# Estimated Vickers hardness, Poisson's ratio and bulk modulus for a set of crystals of space group Cm that contain phosphorus

We calculated the estimated Vickers hardness, Poisson's ratio and bulk modulus of 10 crystals of space group Cm that contain phosphorus with PET-MAD-S 1.6 in UPET and give the results in the table.

```
crystal        estimated Vickers hardness (GPa)  Poisson's ratio  bulk modulus (GPa)
Al7AsP6                                    7.04            0.251               77.97
Ga7AsP6                                    7.25            0.238               75.63
Al5In2SbAsP5                               5.64            0.268               67.94
Al3Ga3SbAs3P2                              6.14            0.250               67.75
Al4In2SbAs3P2                              5.11            0.272               62.99
In5As2P3                                   4.15            0.304               60.94
Al6Sb3As2P                                 5.01            0.265               59.55
Ga6Sb3As2P                                 5.38            0.243               57.37
Al3GaSb3P                                  4.75            0.263               55.80
In6Sb3As2P                                 3.45            0.301               49.71
```

- No crystal here has a Poisson's ratio above that of In5As2P3, which is 0.304, and none has one below that of Ga7AsP6, which is 0.238.
- On the whole, the Poisson's ratio falls as the estimated Vickers hardness rises: where the estimated Vickers hardness is higher, the Poisson's ratio tends to be lower.
- Al7AsP6 and Ga6Sb3As2P go the other way. Although the estimated Vickers hardness of Al7AsP6 is higher (7.04 GPa versus 5.38 GPa), its Poisson's ratio of 0.251 is higher than the 0.243 found for Ga6Sb3As2P.
- Split by whether they contain indium, the crystals give mean Poisson's ratios of 0.286 (the 4 that do) and 0.252 (the rest).